For 12 point defects in crystals that contain oxygen, we calculated the maximum atomic spin moment and maximum gap near the Fermi level with HSE06, using VASP 6.6.1, and collect the results in the following table. All structures were taken from an earlier relaxation with PBE.

| crystal | crystal structure | defect | max. spin moment of an atom (μB) | max. gap near the Fermi level (eV) |
|---|---|---|---|---|
| MgZnO2 | R3m | Fe-doped, +3% biaxial strain in the (0001) plane, cell of 28 atoms | 3.61 | 1.815 |
| Ta2O5 | Cmmm | Ta vacancy, +1.5% biaxial strain in the (001) plane, cell of 41 atoms | 1.28 | 1.464 |
| Ta3NbO10 | Amm2 | Ta vacancy (site 1 of 3), cell of 27 atoms | 0.91 | 0.655 |
| YNbO4 | P2_1 | Y interstitial, cell of 25 atoms | 0.68 | 2.166 |
| Zr2SiGeO8 | I-4 | Zr vacancy (site 1 of 2), cell of 23 atoms | 0.65 | 2.319 |
| LaYO3 | P3m1 | 25% Ti, −1.2% biaxial strain in the (0001) plane | 0.54 | 3.248 |
| Mg5ZnO6 | P2/m | 8.33% N | 0.49 | 3.346 |
| ScTaPb2O6 | Amm2 | Ta-on-Pb antisite, cell of 30 atoms | 0.24 | 1.597 |
| SiO2 | P3_221 | 16.7% Al | 0.22 | 5.812 |
| ZnGeO3 | R-3 | 25% Ga | 0.17 | 3.473 |
| YNbSi2O8 | I-4m2 | 25% Ga | 0.13 | 3.317 |
| La5YO9 | P3m1 | 6.67% Zr | 0.08 | 4.943 |

The maximum gap near the Fermi level ranges from 0.655 eV for the Ta vacancy in Ta3NbO10 to 5.812 eV for SiO2 with 16.7% Al. Looking down the table, one sees that the maximum gap near the Fermi level mostly runs opposite to the maximum atomic spin moment: crystals with a larger maximum atomic spin moment usually have a smaller maximum gap near the Fermi level. The trend does not hold for the Zr vacancy in Zr2SiGeO8 and the Ta-on-Pb antisite in ScTaPb2O6. Although the Zr vacancy in Zr2SiGeO8 has the larger maximum atomic spin moment of the two (0.65 μB against 0.24 μB), its maximum gap near the Fermi level is larger than that of the Ta-on-Pb antisite in ScTaPb2O6 (2.319 eV against 1.597 eV). The mean maximum gap near the Fermi level is 1.239 eV for the 3 crystals that contain tantalum and 3.382 eV for all other entries.